## Computed substitution energy, density of states near the Fermi level and change in volume per atom for a set of point defects in crystals that contain aluminium

The table below lists the substitution energy, density of states near the Fermi level and change in volume per atom of 12 point defects in crystals that contain aluminium. All values were calculated with LDA in the unnamed code.

| crystal | crystal structure | defect | substitution energy (eV) | DOS within 0.4 eV of the Fermi level (states/eV per atom) | change in volume (%) |
|---|---|---|---|---|---|
| Al2InBSb4 | R3m | Si-doped, cell of 32 atoms | -1.4 | 0.12 | 2.28 |
| MgSc4Al2Cd | R-3m | Ag-doped, cell of 32 atoms | -0.2 | 0.73 | -0.44 |
| HfAl3 | I4/mmm | Sc-doped, cell of 40 atoms | -0.2 | 0.28 | 0.18 |
| TiAlCu2 | Heusler | Zr-doped, cell of 32 atoms | -0.1 | 0.44 | 1.50 |
| Ti5Al2C3 | R-3m | Hf-doped, cell of 40 atoms | 0.3 | 0.35 | 1.22 |
| TiTaAl2 | C2/m | Zn-doped, cell of 36 atoms | 0.4 | 0.62 | -0.32 |
| AlCu | C2/m | Ag-doped, cell of 30 atoms | 0.6 | 0.18 | 1.77 |
| Al4RhRu3 | Im-3m | Ni-doped, cell of 32 atoms | 0.7 | 0.63 | -0.61 |
| Al6CuIrMo | I4mm | Li-doped, cell of 36 atoms | 1.2 | 0.45 | 0.86 |
| Al4CuPt | R-3m | Cd-doped, cell of 24 atoms | 1.2 | 0.34 | 1.58 |
| Al5Ag | P2/m | B-doped, cell of 36 atoms | 1.8 | 0.35 | -0.71 |
| Al2Ga4PN5 | P3m1 | Sn-doped, cell of 48 atoms | 4.6 | 0.09 | 2.20 |

The density of states near the Fermi level ranges from 0.09 states/eV per atom for Sn-doped Al2Ga4PN5 to 0.73 states/eV per atom for Ag-doped MgSc4Al2Cd. It can be seen that change in volume per atom and density of states near the Fermi level mostly run in opposite directions: the crystals with a larger change in volume per atom usually have a lower density of states near the Fermi level. The trend does not hold everywhere. Compared with Sc-doped HfAl3, Zr-doped TiAlCu2 has a larger change in volume per atom (1.50 % against 0.18 %), but its density of states near the Fermi level is higher (0.44 states/eV per atom against 0.28 states/eV per atom). Neutral defects are assumed, and the defect energies are calculated for atoms exchanged with the pure elements.